Below are shear modulus, band gap and birefringence of 6 crystals of three elements. They come from PBEsol calculations run in Quantum ESPRESSO.

| crystal | structure | shear modulus (GPa) | band gap (eV) | birefringence, extraordinary less ordinary index |
|---|---|---|---|---|
| Cs3LiBr4 | Pm-3m | 6.16 | 3.48 | 0.00 |
| YCuO2 | P6_3/mmc | 34.70 | 2.66 | −0.14 |
| Ge5SnC6 | P31m | 138.90 | 2.16 | 0.06 |
| Ca4TeS3 | Pm-3m | 35.83 | 1.85 | 0.00 |
| CaIF | P4/nmm | 14.22 | 4.05 | −0.16 |
| TiZnO3 | R-3 | 58.62 | 3.07 | −0.24 |

Sorting by the shear modulus roughly sorts the crystals by the band gap in reverse. Ge5SnC6 and Ca4TeS3 go against the tendency. The shear modulus is higher for Ge5SnC6, at 138.90 GPa against 35.83 GPa. Its band gap is still larger, at 2.16 eV against 1.85 eV. CaIF has the largest band gap in the table, at 4.05 eV. Ca4TeS3 has the smallest, at 1.85 eV.